Computed density of states near the Fermi level and density of crystals that contain silicon

Here are density of states near the Fermi level and density for 10 crystals that contain silicon. The calculations used PBEsol and were carried out in Quantum ESPRESSO. The mean atomic mass is derived from the formula, not from the calculations.

```
crystal     structure  mean atomic mass (u)  DOS within 0.2 eV of the Fermi level (states/eV per atom)  density (g/cm³)
NiSi         P6_3/mmc                    43                                                        0.5             4.81
ScNi2Si2       I4/mmm                    44                                                        0.7             5.36
TiNbV2Si4        Pmmm                    44                                                        0.7             5.39
CaNi2Si      P6_3/mmc                    46                                                        0.6             4.70
Zr2ZnCuSi4      P-4m2                    53                                                        0.2             5.76
CoNiSiGe       Pmn2_1                    55                                                        0.3             7.43
PdIrSi2        Pmn2_1                    89                                                        0.2            10.31
LaNiPtSi2        I4mm                    90                                                        0.4             8.75
SiSnPbC        Pmn2_1                    92                                                        0.4             7.64
CoPt3Si4           Pm                    95                                                        0.3            11.28
```

- The density ranges from 4.70 g/cm³ for CaNi2Si to 11.28 g/cm³ for CoPt3Si4.
- Crystals with a higher mean atomic mass mostly have a higher density as well.
- SiSnPbC and PdIrSi2 are one exception to this. The mean atomic mass of SiSnPbC is higher (92 u against 89 u). Its density is lower (7.64 g/cm³ against 10.31 g/cm³).
- Density equals mean atomic mass over volume per atom. The atoms of SiSnPbC are heavier than those of PdIrSi2. They also take up more room, at 19.90 Å³ against 14.29 Å³. The volume wins, so SiSnPbC is the less dense crystal.